Using UPET at the PET-OMAD-S level, the elastic constant C44, lattice parameter c and c-axis thermal expansion coefficient at 300 K were worked out for 16 crystals of the WC type, as the table shows.

```
crystal  C44 (GPa)  c (Å)  c-axis thermal expansion coefficient at 300 K (×10⁻⁶/K)
TaN            184   2.87                                                     4.37
LiIr            28   4.36                                                    25.71
MoC            211   2.81                                                     4.99
WC             271   2.83                                                     3.37
TiS            143   3.18                                                     7.76
LiPd            25   4.14                                                     9.50
CdPt            49   4.51                                                    14.61
IrRu           162   4.31                                                     8.76
WN              80   2.88                                                    −1.81
VN             245   2.62                                                     7.61
LiPt            35   4.20                                                     9.13
LiMg            12   4.99                                                    34.96
YTe             54   3.98                                                    12.86
TiSe           123   3.36                                                     7.33
WSi            195   3.55                                                   −13.89
VSe            118   3.23                                                     9.22
```

Where the lattice parameter c was larger, the elastic constant C44 was usually lower. Not every pair followed this tendency. IrRu had the larger lattice parameter c (4.31 Å against 2.88 Å for WN), yet its elastic constant C44 was higher: 162 GPa against 80 GPa. Among the 4 crystals that contain lithium, the elastic constant C44 averaged 25 GPa, against 153 GPa among the rest.